Listed are 9 crystals that contain ruthenium together with their elastic constant C44, elastic constant C11, density and elastic constant C12. The numbers come from calculations with LDA, run in GPAW.

\begin{tabular}{lrrrr}
\hline
crystal & C44 (GPa) & C11 (GPa) & density (g/cm³) & C12 (GPa) \\
\hline
ScRu (CsCl type) & 48.4 & 277 & 7.88 & 113.3 \\
RuGe (CsCl type) & 54.8 & 458 & 10.93 & 147.9 \\
TiTaRuW (F-43m) & 75.6 & 414 & 14.31 & 184.2 \\
TaNbRuW (F-43m) & 105.8 & 482 & 15.00 & 171.9 \\
TaRuWMo (F-43m) & 119.0 & 469 & 15.46 & 214.9 \\
GaRu (CsCl type) & 127.5 & 355 & 10.83 & 191.4 \\
TaRuW2 (F-43m) & 128.8 & 473 & 17.71 & 224.7 \\
Pd3Ru (Cu3Au type) & 142.0 & 346 & 12.59 & 215.3 \\
Ni3Ru (Cu3Au type) & 160.8 & 381 & 10.63 & 234.3 \\
\hline
\end{tabular}

As a rough rule in this set, the higher the elastic constant C11, the higher the density, with some pairs breaking the pattern. Compare Ni3Ru with Pd3Ru. The elastic constant C11 is 381 GPa for Ni3Ru and 346 GPa for Pd3Ru, so Ni3Ru has the higher elastic constant C11. Even so, its density is lower: 10.63 g/cm³ against 12.59 g/cm³. Of all entries, TaRuW2 has the highest density (17.71 g/cm³) and ScRu has the lowest density (7.88 g/cm³).